Sheets that contain selenium: calculated mean nearest-neighbour distance, density of states near the Fermi level and work function

The table lists the mean nearest-neighbour distance, density of states near the Fermi level and work function of 6 sheets that contain selenium, calculated with PBE+rVV10L in VASP.

```
crystal   mean nearest-neighbour distance (Å)  DOS within 0.2 eV of the Fermi level (states/eV per atom)  work function (eV)
VSnSe4                                  2.555                                                      0.496                5.49
TaSe2                                   2.610                                                      0.808                5.41
VSbSe4                                  2.561                                                      0.651                5.40
NbSbSe4                                 2.634                                                      0.207                5.25
TaSbSe4                                 2.632                                                      0.181                5.18
Ta2SiSe2                                2.567                                                      0.341                4.77
```

- With 0.808 states/eV per atom, TaSe2 shows the highest density of states near the Fermi level of the crystals listed, whereas TaSbSe4 shows the lowest density of states near the Fermi level, 0.181 states/eV per atom.
- Across the table, work function and density of states near the Fermi level tend to increase together: crystals with a larger work function mostly have a higher density of states near the Fermi level.
- VSnSe4 and TaSe2 depart from this tendency. VSnSe4 has the larger work function (5.49 eV against 5.41 eV), yet its density of states near the Fermi level (0.496 states/eV per atom) is lower than that of TaSe2 (0.808 states/eV per atom).